Below are 18 point defects in crystals that contain phosphorus. For each, the table gives outward shift of the neighbours and maximum shift of a host atom, calculated with PET-OMat-S in UPET.

| crystal | crystal structure | defect | mean outward shift of neighbours (Å) | max. shift of a host atom (Å) |
|---|---|---|---|---|
| CaCo2P2 | I4/mmm | P vacancy, cell of 24 atoms | 0.102 | 0.12 |
| B2PN | R3m | B-on-N antisite, cell of 28 atoms | 0.063 | 0.08 |
| GaInAsP | Pmm2 | Ga-on-As antisite (next to 4 Ga), cell of 24 atoms | 0.026 | 0.04 |
| NbP | I4_1md | P vacancy, cell of 35 atoms | 0.017 | 0.05 |
| MgCuP | Pnma | Cu-on-P antisite, cell of 24 atoms | 0.007 | 0.14 |
| SrIn2P2 | P6_3/mmc | In-on-Sr antisite, cell of 30 atoms | -0.027 | 0.04 |
| PtP2 | Pa-3 | Pt vacancy, cell of 23 atoms | -0.031 | 0.04 |
| Al3GaP4 | Amm2 | Al vacancy (site 2 of 2), cell of 31 atoms | -0.045 | 0.11 |
| Ga5As4P | R3m | P-on-As antisite (site 2 of 4), cell of 30 atoms | -0.070 | 0.07 |
| NaZnP | P4/nmm | P vacancy, cell of 23 atoms | -0.105 | 0.11 |
| Ga4As3P | R3m | P vacancy, cell of 31 atoms | -0.123 | 0.54 |
| In4Sb2AsP | Pm | As-on-Sb antisite (site 2 of 2), cell of 32 atoms | -0.133 | 0.15 |
| GaAlP2 | R3m | P vacancy (next to 1 Al and 3 Ga), cell of 27 atoms | -0.134 | 0.14 |
| GaIn6P7 | R3m | P vacancy (site 1 of 7), cell of 41 atoms | -0.178 | 0.21 |
| In2SbP | P3m1 | P-on-In antisite (next to 1 P and 3 Sb), cell of 36 atoms | -0.186 | 0.23 |
| Al8As5P3 | R3m | Al vacancy (site 8 of 8), cell of 47 atoms | -0.192 | 0.27 |
| AlInP2 | P3m1 | In vacancy, cell of 35 atoms | -0.221 | 0.33 |
| AlInSbP | P3m1 | Al vacancy, cell of 35 atoms | -0.335 | 0.37 |

The P vacancy in CaCo2P2 has the largest outward shift of the neighbours in the table, at 0.102 Å. The Al vacancy in AlInSbP has the smallest outward shift of the neighbours, at -0.335 Å. Outward shift of the neighbours and maximum shift of a host atom tend to move in opposite directions. Where the outward shift of the neighbours is larger, the maximum shift of a host atom is mostly smaller. Not every crystal fits. The P vacancy in CaCo2P2 has a larger outward shift of the neighbours than the Pt vacancy in PtP2 (0.102 Å against -0.031 Å), but a larger maximum shift of a host atom (0.12 Å against 0.04 Å).